## Computed effective electron mass and band gap for crystals that contain lithium

Using Quantum ESPRESSO 7.5, the effective electron mass and band gap were calculated at the PBEsol level for 10 crystals that contain lithium, and the values are summarised in the following table. Unlike the other columns, the mean atomic mass is obtained from the formula rather than from the calculations. Calculations with PBEsol usually give band gaps smaller than the measured ones, and the values here should be read with this in mind. The calculations say nothing about the synthesisability of these crystals, some of which have been proposed only on paper.

```
crystal               electron mass (mₑ)  band gap (eV)  mean atomic mass (u)
LiAl5O8 (Pmna)                       0.4            4.9                  19.3
NaLiSc2Hf4O12 (Pm)                   1.6            4.1                  51.3
Na3Li5O4 (P-43m)                     0.5            3.4                  14.0
Li8TiSnO8 (Amm2)                     0.7            3.4                  19.4
RbLiTa2O6 (R3m)                      0.6            2.6                  55.0
Na2Li2SO (R3m)                       0.4            2.3                  18.0
LiInO2 (P6_3/mmc)                    0.3            1.9                  38.4
LiGaC (half-Heusler)                 0.3            0.9                  29.6
LiAlC (half-Heusler)                 0.3            0.7                  15.3
CsLiSnN2 (P-4m2)                     0.2            0.6                  57.3
```

Values of the band gap range from 0.6 eV for CsLiSnN2 to 4.9 eV for LiAl5O8. A larger effective electron mass is, on the whole, accompanied by a larger band gap. This tendency is not without exceptions. Li8TiSnO8 has a larger effective electron mass than LiAl5O8 (0.7 mₑ against 0.4 mₑ), yet its band gap is smaller (3.4 eV against 4.9 eV). The 7 crystals that contain oxygen have a mean band gap of 3.2 eV, compared with 0.7 eV for the remainder.